The table below lists the minimum direct gaps of 18 crystals that contain oxygen, which I calculated with TM in VASP. Before these calculations I had relaxed all crystal structures with HSE06. The mean atomic mass column comes straight from the formula, not from the calculations. These calculations do not tell me whether all of these crystals can be made. Some of them exist only on paper.

| crystal | structure | mean atomic mass (u) | minimum direct gap (eV) |
|---|---|---|---|
| SiO2 | C222_1 | 20 | 5.537 |
| SrTa2O6 | P-31m | 61 | 4.545 |
| ZnSiO3 | R-3 | 28 | 4.248 |
| HfO2 | P2_1/c | 70 | 4.142 |
| Sc6TeO12 | R-3 | 31 | 4.039 |
| SrZrO3 | Imma | 45 | 3.807 |
| CaSnO3 | R-3 | 41 | 3.591 |
| ScZrTaO6 | P4_2nm | 46 | 3.560 |
| Ta2O5 | C2/c | 63 | 3.429 |
| NbGaO4 | P2/c | 38 | 3.416 |
| MgZrO3 | Imma | 33 | 3.263 |
| Ga2O3 | Pbcn | 37 | 2.852 |
| GaBiTeO6 | P312 | 56 | 2.760 |
| ZrHfTi2O8 | Cmmm | 41 | 2.428 |
| PbZrO3 | Imma | 69 | 2.244 |
| ZrTi2GeO8 | Cmmm | 32 | 2.094 |
| ZrTi2SiO8 | Cmmm | 29 | 2.042 |
| BiFeO3 | R3c | 63 | 1.200 |

In this set, knowing the mean atomic mass of a crystal tells me little about its minimum direct gap. For HfO2 I get a mean atomic mass of 70 u and for PbZrO3 one of 69 u, so nearly the same. Their minimum direct gaps, 4.142 eV and 2.244 eV, are clearly apart.